**Table of minimum direct gaps for crystals that contain arsenic**

I calculated the minimum direct gaps for 13 crystals that contain arsenic with PBEsol, using ABINIT 10.8.3, and list the results below. All structures used here had first been relaxed with PBE. The mean atomic mass column comes from the formula alone, not from the calculations.

| crystal | structure | minimum direct gap (eV) | mean atomic mass (u) |
|---|---|---|---|
| Al3AsP2 | P3m1 | 2.253 | 36 |
| Al5As2P3 | R3m | 2.049 | 38 |
| KAs4ClO6 | P6/mmm | 3.144 | 39 |
| Al2AsP | P3m1 | 1.778 | 40 |
| KAs4IO6 | P6/mmm | 2.764 | 47 |
| Ga3AsP2 | P3m1 | 0.876 | 58 |
| GaAlAs2 | R3m | 0.592 | 62 |
| Al2SbAs | R3m | 0.338 | 63 |
| Ga5InAs3P3 | P3m1 | 0.380 | 65 |
| Al3Sb2As | P3m1 | 0.290 | 67 |
| Au2BiAsO8 | C2 | 1.098 | 67 |
| AlIn4AsP4 | Imm2 | 0.470 | 69 |
| AlGaSbAs | R3m | 0.186 | 73 |

- The minimum direct gap is largest for KAs4ClO6 and smallest for AlGaSbAs.
- On the whole, the mean atomic mass falls as the minimum direct gap rises, though not for every pair.
- Au2BiAsO8 and Al2SbAs go against this: Au2BiAsO8 has the larger minimum direct gap of the two (1.098 eV against 0.338 eV), yet its mean atomic mass is higher (67 u against 63 u).
- Taking only the 3 crystals that contain oxygen, the mean minimum direct gap is 2.335 eV, compared with 0.921 eV for all other entries.